Calculations with HSE06, performed in the unnamed plane-wave code, provide the substitution energy, density of states near the Fermi level and change in volume per atom of 8 palladium-doped crystals, which are shown in the table.

| crystal | crystal structure | defect | substitution energy (eV) | DOS within 0.4 eV of the Fermi level (states/eV per atom) | change in volume (%) |
|---|---|---|---|---|---|
| TiAu | P4/nmm | Pd-doped, cell of 32 atoms | −0.414 | 0.40 | −0.37 |
| IrO2 | P4_2/mnm | Pd-doped, cell of 24 atoms | 1.701 | 0.34 | 0.04 |
| RuO2 | P4_2/mnm | Pd-doped, cell of 24 atoms | 2.125 | 0.22 | 0.27 |
| AgPt3 | Cu3Au type | Pd-doped, cell of 32 atoms | −0.109 | 0.63 | −0.03 |
| Ag3Pt | Cu3Au type | Pd-doped, cell of 32 atoms | −0.373 | 0.23 | 0.05 |
| AuSn | NiAs type | Pd-doped, cell of 32 atoms | −1.030 | 0.29 | −0.78 |
| SrNi2Ge | P6_3/mmc | Pd-doped, cell of 32 atoms | −0.609 | 0.42 | 1.08 |
| CuPt7 | Fm-3m | Pd-doped, cell of 32 atoms | 0.036 | 0.85 | −0.10 |

The highest density of states near the Fermi level in the table belongs to Pd-doped CuPt7 (0.85 states/eV per atom), while Pd-doped RuO2 has the lowest (0.22 states/eV per atom). In this table, the density of states near the Fermi level and the change in volume per atom show no clear relation to each other. The mean density of states near the Fermi level is 0.57 states/eV per atom among the 3 crystals that contain platinum and 0.33 states/eV per atom among those that do not.